For 11 point defects in crystals that contain aluminium, the defect formation energy, gap between filled and empty levels and maximum shift of a host atom were calculated with r2SCAN+D3(BJ) using the unnamed plane-wave code. The values are given below.

| crystal | crystal structure | defect | defect formation energy (eV) | gap between filled and empty levels (eV) | max. shift of a host atom (Å) |
|---|---|---|---|---|---|
| AlGaO3 | R32 | O vacancy (site 2 of 2), cell of 39 atoms | 6.866 | 3.20 | 0.123 |
| AlIn2Cu3O6 | C2/m | O vacancy (next to 2 Al, 1 Cu and 1 In), cell of 35 atoms | 4.502 | 1.49 | 0.674 |
| Al4Ga2P3N3 | P3m1 | N vacancy (site 1 of 3), cell of 47 atoms | 4.429 | 0.00 | 0.423 |
| AlGa2Te3 | C2/m | Xe interstitial, cell of 37 atoms | 3.700 | 0.80 | 1.398 |
| AlGa7Se5S3 | P3m1 | Se vacancy (site 1 of 5), cell of 47 atoms | 3.558 | 0.87 | 0.328 |
| AlBN2 | Pmc2_1 | H interstitial, cell of 65 atoms | 3.365 | 1.57 | 0.700 |
| AlIn5N6 | P3m1 | N vacancy (site 6 of 6), cell of 35 atoms | 2.686 | 0.00 | 0.165 |
| Al4GaSbAs4 | R3m | Ga interstitial, cell of 41 atoms | 2.623 | 0.00 | 0.140 |
| Al2GaInN4 | I-4 | In-on-Ga antisite, cell of 40 atoms | 1.217 | 2.53 | 0.160 |
| Al4Se3S | P3m1 | Se-on-S antisite, cell of 32 atoms | 0.419 | 1.46 | 0.047 |
| Al4TeSeS2 | P3m1 | S-on-Te antisite, cell of 72 atoms | -1.879 | 1.11 | 0.117 |

Within this table, maximum shift of a host atom cannot be predicted from gap between filled and empty levels in any evident way.